Listed here are 12 crystals that contain magnesium with their basal-plane product of resistivity and mean free path, basal-plane phonon-limited resistivity at 300 K and volume per atom, each obtained from a PBEsol calculation in the unnamed plane-wave code.

| crystal | structure | basal-plane product of resistivity and mean free path (×10⁻¹⁶ Ω m²) | basal-plane phonon-limited resistivity at 300 K (μΩ cm) | volume per atom (Å³) |
|---|---|---|---|---|
| BaMgIn3 | I-4m2 | 20.1 | 26 | 28.54 |
| SrMg2AlIn | I4mm | 14.3 | 18 | 26.21 |
| Y3Mg2In | P-3m1 | 21.3 | 55 | 26.00 |
| Y3Mg2Al | P-3m1 | 16.6 | 53 | 25.02 |
| Y3Mg2Zn | P-3m1 | 14.1 | 69 | 24.79 |
| MgZr2Ti | P4/mmm | 13.0 | 36 | 20.90 |
| LiMg | P4/mmm | 9.9 | 7 | 19.88 |
| Mg2InN | R-3m | 13.7 | 21 | 16.80 |
| MgNbPt2 | P4/mmm | 12.7 | 10 | 15.62 |
| MgPt2W | P4/mmm | 9.0 | 12 | 15.29 |
| MgPd3 | I4/mmm | 15.2 | 12 | 14.96 |
| MgB2 | P6/mmm | 8.3 | 6 | 9.48 |

At 21.3 ×10⁻¹⁶ Ω m², the basal-plane product of resistivity and mean free path of Y3Mg2In is the largest in the set, while MgB2 comes lowest with 8.3 ×10⁻¹⁶ Ω m². Looking across the table, volume per atom and basal-plane product of resistivity and mean free path tend to rise together, although the trend is not strict. The trend does not hold for MgZr2Ti and MgPd3. Although MgZr2Ti has the larger volume per atom (20.90 Å³ against 14.96 Å³), its basal-plane product of resistivity and mean free path is smaller: 13.0 ×10⁻¹⁶ Ω m² against 15.2 ×10⁻¹⁶ Ω m². The volume per atom of SrMg2AlIn (26.21 Å³) is close to that of Y3Mg2In (26.00 Å³), but the basal-plane product of resistivity and mean free path is not: 14.3 ×10⁻¹⁶ Ω m² compared with 21.3 ×10⁻¹⁶ Ω m². Of the crystals listed, 4 contain indium. Their mean basal-plane product of resistivity and mean free path is 17.4 ×10⁻¹⁶ Ω m², while the remaining ones average 12.3 ×10⁻¹⁶ Ω m².